**Table of volume per atom and density for crystals that contain titanium**

For 11 crystals that contain titanium, the volume per atom and density were calculated with PBEsol using VASP and are given below. The column with the mean atomic mass follows from the formula alone.

```json
[
  {"crystal": "TiPt", "structure": "P4/mmm", "volume per atom (Å³)": 15.34, "mean atomic mass (u)": 121.5, "density (g/cm³)": 13.15},
  {"crystal": "Hf2TiN2O", "structure": "I4/mmm", "volume per atom (Å³)": 10.78, "mean atomic mass (u)": 74.8, "density (g/cm³)": 11.52},
  {"crystal": "Ti3MoGe4", "structure": "R3", "volume per atom (Å³)": 15.58, "mean atomic mass (u)": 66.3, "density (g/cm³)": 7.06},
  {"crystal": "TiAl3Ni3W", "structure": "R3m", "volume per atom (Å³)": 13.12, "mean atomic mass (u)": 61.1, "density (g/cm³)": 7.73},
  {"crystal": "Ti2WSi5Ge", "structure": "C2", "volume per atom (Å³)": 13.86, "mean atomic mass (u)": 54.7, "density (g/cm³)": 6.56},
  {"crystal": "Ti2NbMoN4", "structure": "P2/m", "volume per atom (Å³)": 9.73, "mean atomic mass (u)": 42.6, "density (g/cm³)": 7.27},
  {"crystal": "HfTi2VO8", "structure": "Cmm2", "volume per atom (Å³)": 10.69, "mean atomic mass (u)": 37.8, "density (g/cm³)": 5.87},
  {"crystal": "SrCaTi2O6", "structure": "I4mm", "volume per atom (Å³)": 11.73, "mean atomic mass (u)": 31.9, "density (g/cm³)": 4.52},
  {"crystal": "ScTiN2", "structure": "P4mm", "volume per atom (Å³)": 10.18, "mean atomic mass (u)": 30.2, "density (g/cm³)": 4.93},
  {"crystal": "TiB", "structure": "rock salt", "volume per atom (Å³)": 11.32, "mean atomic mass (u)": 29.3, "density (g/cm³)": 4.30},
  {"crystal": "TiSi5N8", "structure": "Pm", "volume per atom (Å³)": 11.00, "mean atomic mass (u)": 21.5, "density (g/cm³)": 3.24}
]
```

Crystals with a higher density mostly have a higher mean atomic mass as well. TiAl3Ni3W and Ti3MoGe4 run against this tendency. The density is 7.73 g/cm³ for TiAl3Ni3W and 7.06 g/cm³ for Ti3MoGe4, but the mean atomic mass of TiAl3Ni3W, 61.1 u, is lower than that of Ti3MoGe4, 66.3 u. Because its volume per atom of 15.58 Å³ exceeds the 13.12 Å³ of TiAl3Ni3W, Ti3MoGe4 has the lower density, although its atoms are heavier on average. TiPt shows the highest density in the table, 13.15 g/cm³, while TiSi5N8 shows the lowest, 3.24 g/cm³.